Band gap and formation energy for a set of crystals that contain oxygen

The table below lists the band gap and formation energy of 14 crystals that contain oxygen. All values were calculated with PBE in Quantum ESPRESSO 7.5.

```json
[
  {"crystal": "NaAu3O2 (P-3m1)", "band gap (eV)": 1.33, "formation energy (eV/atom)": -0.2243},
  {"crystal": "ZnCd4O5 (I4/mmm)", "band gap (eV)": 0.00, "formation energy (eV/atom)": -1.0145},
  {"crystal": "MgZnH4Se2O10 (P-1)", "band gap (eV)": 3.10, "formation energy (eV/atom)": -1.1376},
  {"crystal": "LiSbO2 (R-3m)", "band gap (eV)": 0.57, "formation energy (eV/atom)": -1.2198},
  {"crystal": "TaOsSb2O8 (I-4)", "band gap (eV)": 0.00, "formation energy (eV/atom)": -1.4035},
  {"crystal": "SrHfCO (R3m)", "band gap (eV)": 0.99, "formation energy (eV/atom)": -1.4531},
  {"crystal": "TiSnPb2O6 (Fm-3m)", "band gap (eV)": 2.56, "formation energy (eV/atom)": -1.7849},
  {"crystal": "BaPbSO5 (Cm)", "band gap (eV)": 3.51, "formation energy (eV/atom)": -1.8883},
  {"crystal": "HfGeO3 (cubic perovskite)", "band gap (eV)": 1.45, "formation energy (eV/atom)": -2.1050},
  {"crystal": "Sr4PdO6 (R-3c)", "band gap (eV)": 1.56, "formation energy (eV/atom)": -2.2016},
  {"crystal": "Sr2NbInO6 (Fm-3m)", "band gap (eV)": 3.65, "formation energy (eV/atom)": -2.5460},
  {"crystal": "Sc3BiO6 (R3)", "band gap (eV)": 3.10, "formation energy (eV/atom)": -2.8827},
  {"crystal": "Mg2Hf3O8 (P6_3mc)", "band gap (eV)": 4.51, "formation energy (eV/atom)": -3.1447},
  {"crystal": "La3ScO6 (R-3)", "band gap (eV)": 4.07, "formation energy (eV/atom)": -3.4367}
]
```

The formation energy ranges from -3.4367 eV/atom for La3ScO6 to -0.2243 eV/atom for NaAu3O2. A higher formation energy usually goes together with a smaller band gap in this table. NaAu3O2 and TaOsSb2O8 run against this tendency. NaAu3O2 has the higher formation energy (-0.2243 eV/atom against -1.4035 eV/atom), yet its band gap is larger (1.33 eV against 0.00 eV). MgZnH4Se2O10 and HfGeO3 form a second exception. MgZnH4Se2O10 has the higher formation energy of the two, at -1.1376 eV/atom against -2.1050 eV/atom. Its band gap, however, is larger than that of HfGeO3, at 3.10 eV against 1.45 eV.